We consider 6 crystals of space group I4_1/amd. Their lattice parameter c, mean nearest-neighbour distance and density were computed in SIESTA at the PBEsol+U level and are listed below. The mean atomic mass depends only on the formula. It is therefore not an outcome of the calculations.

| crystal | c (Å) | mean atomic mass (u) | mean nearest-neighbour distance (Å) | density (g/cm³) |
|---|---|---|---|---|
| TiO2 | 9.58 | 27 | 1.95 | 3.801 |
| ZrO2 | 10.67 | 41 | 2.07 | 4.780 |
| CaCu2O2 | 9.59 | 40 | 1.94 | 5.176 |
| SrCu2O2 | 9.86 | 49 | 1.97 | 5.697 |
| BaCu2O2 | 10.08 | 59 | 2.00 | 6.073 |
| Cu2PbO2 | 10.08 | 73 | 1.98 | 8.321 |

Of all entries, ZrO2 has the largest mean nearest-neighbour distance (2.07 Å). At the other end stands CaCu2O2, with 1.94 Å. A trend is visible. Crystals with a larger mean nearest-neighbour distance mostly show a larger lattice parameter c. Not every pair follows this. TiO2 has a mean nearest-neighbour distance of 1.95 Å, and CaCu2O2 one of 1.94 Å. The lattice parameter c of TiO2 is smaller, however, at 9.58 Å compared with 9.59 Å. A single element changes in the series CaCu2O2 1.94 Å, SrCu2O2 1.97 Å, BaCu2O2 2.00 Å, each time to the one below it. The mean nearest-neighbour distance goes up each time.